Computed values of maximum gap near the Fermi level and maximum atomic spin moment for gold-doped crystals that contain oxygen

The following table contains calculated maximum gap near the Fermi level and maximum atomic spin moment for 8 gold-doped crystals that contain oxygen. The calculations used r2SCAN as implemented in VASP.

```
crystal    crystal structure                      defect  max. gap near the Fermi level (eV)  max. spin moment of an atom (μB)
AlCuO2                  R-3m  Au-doped, cell of 28 atoms                                1.11                             0.799
ZnAlGaO4                Imma  Au-doped, cell of 28 atoms                                1.63                             0.492
MgZnO2                  C2/m  Au-doped, cell of 24 atoms                                0.48                             0.490
Mg2ZnO3                 P2/m  Au-doped, cell of 48 atoms                                1.17                             0.483
SiO2                  rutile  Au-doped, cell of 48 atoms                                3.59                             0.474
Na2NiO2                 Immm  Au-doped, cell of 35 atoms                                0.87                             0.418
ZnO                 wurtzite  Au-doped, cell of 36 atoms                                0.69                             0.340
BaZr2SnO6               Pmm2  Au-doped, cell of 40 atoms                                2.13                             0.255
```

Au-doped AlCuO2 has the largest maximum atomic spin moment in the table, 0.799 μB. The smallest value, 0.255 μB, belongs to Au-doped BaZr2SnO6. The maximum atomic spin moment does not vary in any consistent way with the maximum gap near the Fermi level among these crystals.